**Change in volume per atom, substitution energy, distance to the site's neighbours and maximum gap near the Fermi level of silicon-doped crystals**

The table below lists the change in volume per atom, substitution energy, distance to the site's neighbours and maximum gap near the Fermi level of 14 silicon-doped crystals. All values were calculated with PBE using the unnamed plane-wave code.

```
crystal     crystal structure                      defect  change in volume (%)  substitution energy (eV)  mean distance to neighbours (Å)  max. gap near the Fermi level (eV)
Mg2As2O7                 C2/m  Si-doped, cell of 33 atoms                 -1.07                    -2.705                            1.636                                3.06
Be2Al3GaO8                 Pm  Si-doped, cell of 42 atoms                 -0.09                     2.623                            1.651                                2.93
Li2GeO3                Cmc2_1  Si-doped, cell of 36 atoms                 -1.35                    -3.334                            1.664                                3.72
AlGa3O6                    Cm  Si-doped, cell of 30 atoms                  0.68                    -0.665                            1.670                                2.41
Al3BN4                 Cmc2_1  Si-doped, cell of 64 atoms                  1.37                     0.893                            1.777                                3.60
AlInO3               P6_3/mmc  Si-doped, cell of 30 atoms                  0.77                     2.585                            1.782                                1.91
AlGa2N3                P6_3mc  Si-doped, cell of 36 atoms                 -0.02                     0.427                            1.790                                1.96
Al3Ga5N8                 P3m1  Si-doped, cell of 48 atoms                 -0.01                     0.338                            1.791                                2.18
GaN               zinc blende  Si-doped, cell of 54 atoms                 -0.06                    -0.189                            1.804                                1.53
Ge3C5                   P-43m  Si-doped, cell of 64 atoms                 -0.46                    -1.362                            1.896                                1.12
GaB5As6                    Cm  Si-doped, cell of 36 atoms                 -0.74                     0.120                            2.052                                0.29
Al3GaIn2N6               P3m1  Si-doped, cell of 36 atoms                  4.46                     4.603                            2.418                                0.40
Sc4AlInN6                  C2  Si-doped, cell of 48 atoms                  3.87                     6.255                            2.510                                0.26
BSb               zinc blende  Si-doped, cell of 32 atoms                  2.77                     1.199                            2.540                                0.38
```

The distance to the site's neighbours ranges from 1.636 Å for Si-doped Mg2As2O7 to 2.540 Å for Si-doped BSb. If we compare the distance to the site's neighbours with the maximum gap near the Fermi level, we see a general tendency for a larger distance to the site's neighbours to come with a smaller maximum gap near the Fermi level. Si-doped Li2GeO3 and Si-doped Mg2As2O7 are one example that goes against this tendency. Si-doped Li2GeO3 has the larger distance to the site's neighbours (1.664 Å against 1.636 Å), but its maximum gap near the Fermi level is larger: 3.72 eV against 3.06 eV. A similar distance to the site's neighbours does not mean a similar maximum gap near the Fermi level. Si-doped Al3BN4 (1.777 Å) and Si-doped AlGa2N3 (1.790 Å) show this, with maximum gaps near the Fermi level of 3.60 eV and 1.96 eV. All defects here carry no charge. Their energies are given for atoms exchanged with the pure elements.